Computed density, elastic constant C44, maximum zone-centre phonon frequency without LO shift and longitudinal speed of sound for a set of crystals of three elements

This table gathers calculated values of the density, elastic constant C44, maximum zone-centre phonon frequency without LO shift and longitudinal speed of sound for 15 crystals of three elements. All of them come from PET-OMat-S calculations run in UPET.

```
crystal           structure  density (g/cm³)  C44 (GPa)  max. phonon at Γ, no LO shift (cm⁻¹)  longitudinal speed of sound (km/s)
SiGe5N8               F-43m             6.02        221                                   814                                 8.6
ScTiO3     cubic perovskite             4.10         30                                   664                                 8.0
MgHg4S5               I-4m2             6.27         26                                   328                                 3.4
Al3Co2Ni2              R-3m             6.05         73                                   370                                 6.1
ZrHfN2             I4_1/amd            10.39        103                                   487                                 6.4
Ti2SiC                 R-3m             4.30         71                                   630                                 7.9
CdAs2O6               P-31m             5.68         37                                   704                                 6.0
Sr4GeBr4              P-43m             3.27          3                                   149                                 2.9
ScNbC2                 R-3m             5.65        165                                   673                                 8.8
In2TeN                 R-3m             7.36         19                                   156                                 3.7
ScHfSn               P4/nmm             8.08         35                                   200                                 3.9
Eu2AlHg             Heusler             7.71         30                                   162                                 2.8
Ti2ZnPd                P4mm             7.08         86                                   290                                 5.3
Ru3WGe4                  R3            10.75         57                                   292                                 5.0
Mn2Co5Pt             P4/mmm            10.91        159                                   260                                 5.4
```

The highest maximum zone-centre phonon frequency without LO shift in this set belongs to SiGe5N8 (814 cm⁻¹), and the lowest maximum zone-centre phonon frequency without LO shift belongs to Sr4GeBr4 (149 cm⁻¹). As a broad tendency, the crystals with a higher maximum zone-centre phonon frequency without LO shift are also the ones with a higher longitudinal speed of sound, though not in every case. The tendency does not hold for MgHg4S5 and Mn2Co5Pt. Here the crystal with the higher maximum zone-centre phonon frequency without LO shift is MgHg4S5 (328 cm⁻¹ against 260 cm⁻¹), but the longitudinal speed of sound of MgHg4S5 (3.4 km/s) is lower than that of Mn2Co5Pt (5.4 km/s).